The table that follows gives calculated values of elastic constant C13, minimum optical phonon frequency, maximum zone-centre phonon frequency without LO shift and elastic constant C44 for 9 crystals of space group R-3m. All calculations were run in UPET with PET-OMat-S.

```
crystal       C13 (GPa)  min. optical phonon at Γ (cm⁻¹)  max. phonon at Γ, no LO shift (cm⁻¹)  C44 (GPa)
Al2Ni3P             102                           -107.7                                471.28         44
Ca10As5Br4Cl         15                             19.3                                233.24         14
Cu6AsP3              72                             19.5                                342.01         21
NiCu2Ag              87                             62.7                                263.87         39
CoRu3Si8            153                             73.6                                336.87         60
Zr3TaN4             200                             96.6                                512.79        164
ZrNiSi4              63                            125.5                                395.75         75
Fe4CoNi2             84                            128.9                                260.84         43
ScTaC2              121                            167.9                                706.28        173
```

A higher elastic constant C44 generally goes along with a higher maximum zone-centre phonon frequency without LO shift in this table. A comparison of Fe4CoNi2 with Cu6AsP3 runs the other way. With 43 GPa against 21 GPa, the elastic constant C44 of Fe4CoNi2 is higher, while its maximum zone-centre phonon frequency without LO shift, 260.84 cm⁻¹ against 342.01 cm⁻¹, is lower. At the upper end of the maximum zone-centre phonon frequency without LO shift values stands ScTaC2 with 706.28 cm⁻¹. The lower end is held by Ca10As5Br4Cl, with 233.24 cm⁻¹.

Among the phonon frequencies tabulated here, those with a negative sign should be read as imaginary. An imaginary frequency signals that the structure cannot be stable in this form.